**Overview of crystals of three elements with calculated bulk modulus, transverse speed of sound and minimum optical phonon frequency**

We calculate the bulk modulus, transverse speed of sound and minimum optical phonon frequency of 13 crystals of three elements with LDA, using SIESTA 5.4.2, and collect the values in the table below. The calculations do not produce the mean atomic mass. It comes directly from the chemical formula.

| crystal | structure | bulk modulus (GPa) | transverse speed of sound (km/s) | min. optical phonon at Γ (cm⁻¹) | mean atomic mass (u) |
|---|---|---|---|---|---|
| NbVN2 | P-3m1 | 355.91 | 5.35 | 249.2 | 43.0 |
| ScAlN2 | P4/mmm | 240.96 | 6.72 | 223.2 | 25.0 |
| VWN2 | P-3m1 | 400.54 | 4.58 | 215.4 | 65.7 |
| TaNbP2 | Imm2 | 221.02 | 3.62 | 165.2 | 84.0 |
| NaLi5P2 | P3m1 | 39.96 | 4.38 | 118.3 | 15.0 |
| CuAg2Sn | Pmm2 | 120.72 | 1.88 | 76.7 | 99.5 |
| AlGaSe3 | R-3 | 80.28 | 2.35 | 65.3 | 66.7 |
| Ga2SbAs | P-4m2 | 61.40 | 2.57 | 61.8 | 84.0 |
| MgHgS2 | R3m | 64.52 | 1.71 | 43.8 | 72.3 |
| Zn3TeS2 | P3m1 | 79.81 | 2.37 | 41.1 | 64.6 |
| GaInSb2 | R3m | 49.73 | 2.10 | 36.1 | 107.0 |
| TlCuTe2 | I-42d | 49.05 | 1.53 | 34.4 | 130.8 |
| LiBiO3 | R-3c | 117.46 | 2.87 | -191.8 | 52.8 |

The highest transverse speed of sound belongs to ScAlN2 (6.72 km/s), the lowest to TlCuTe2 (1.53 km/s). Where the mean atomic mass is higher, the transverse speed of sound is mostly lower.

TaNbP2 departs from this tendency: its mean atomic mass is higher than that of Zn3TeS2 (84.0 u against 64.6 u), yet its transverse speed of sound is higher (3.62 km/s against 2.37 km/s). The 3 crystals that contain nitrogen have a mean transverse speed of sound of 5.55 km/s, the others a mean of 2.54 km/s. We report imaginary phonon frequencies as negative numbers in the table. A structure with one or more of them is not stable in this form.